### Computed work function, mean nearest-neighbour distance and density of states near the Fermi level of films with (11-20) faces

Using r2SCAN in VASP, we computed the work function, mean nearest-neighbour distance and density of states near the Fermi level of 19 films with (11-20) faces. The table summarizes these results.

| crystal | crystal structure | film | work function (eV) | mean nearest-neighbour distance (Å) | DOS within 0.2 eV of the Fermi level (states/eV per atom) |
|---|---|---|---|---|---|
| Y2C(11-20) | R-3m | 8.9 Å | 2.80 | 2.341 | 0.958 |
| Ti5Te2Se3(11-20) | – | 8 Å, Te at the surface | 4.11 | 2.530 | 0.796 |
| V2AsC(11-20) | P6_3/mmc | 6.1 Å | 4.57 | 2.112 | 0.766 |
| CaSiGe(11-20) | R3m | 5.8 Å | 3.63 | 2.613 | 0.758 |
| In2AsP(11-20) | R-3m | 5.9 Å | 4.69 | 2.721 | 0.700 |
| MoP(11-20) | WC type | 6.4 Å | 4.60 | 2.402 | 0.690 |
| Ni2MoSi3(11-20) | R3m | 7.5 Å | 4.70 | 2.298 | 0.623 |
| HfNbC2(11-20) | P-6m2 | 9.6 Å | 3.68 | 2.177 | 0.604 |
| TaNbCN(11-20) | P3m1 | 9.0 Å | 4.23 | 2.122 | 0.522 |
| MoB2(11-20) | P6/mmm | 13.6 Å | 5.26 | 1.950 | 0.499 |
| VGe2Sb(11-20) | R3m | 5.5 Å | 4.25 | 2.513 | 0.484 |
| HfMoN2(11-20) | P-6m2 | 8.8 Å | 4.12 | 2.119 | 0.446 |
| Ag3Pd(11-20) | P-6m2 | 7.0 Å | 4.30 | 2.761 | 0.429 |
| ZrTiN2(11-20) | P-6m2 | 9.1 Å | 3.64 | 2.088 | 0.406 |
| TaAlSiC(11-20) | R3m | 6.1 Å | 4.08 | 2.113 | 0.404 |
| ZrNbC2(11-20) | R-3m | 6.4 Å | 3.43 | 2.109 | 0.393 |
| Ag(11-20) | R-3m | 5.7 Å | 4.11 | 2.810 | 0.351 |
| ZrHfSe4(11-20) | R-3m | 7.4 Å | 4.86 | 2.640 | 0.249 |
| TaB2(11-20) | P6/mmm | 7.7 Å | 4.71 | 1.981 | 0.224 |

We find no clear trend between the work function and the density of states near the Fermi level. The work function spans from 2.80 eV for Y2C(11-20) to 5.26 eV for MoB2(11-20). The work function barely separates Ti5Te2Se3(11-20) (4.11 eV) from HfMoN2(11-20) (4.12 eV). The density of states near the Fermi level does, with 0.796 states/eV per atom against 0.446 states/eV per atom. We separate the 4 crystals that contain molybdenum from the rest. Their mean work function is 4.67 eV, against 4.07 eV for the others.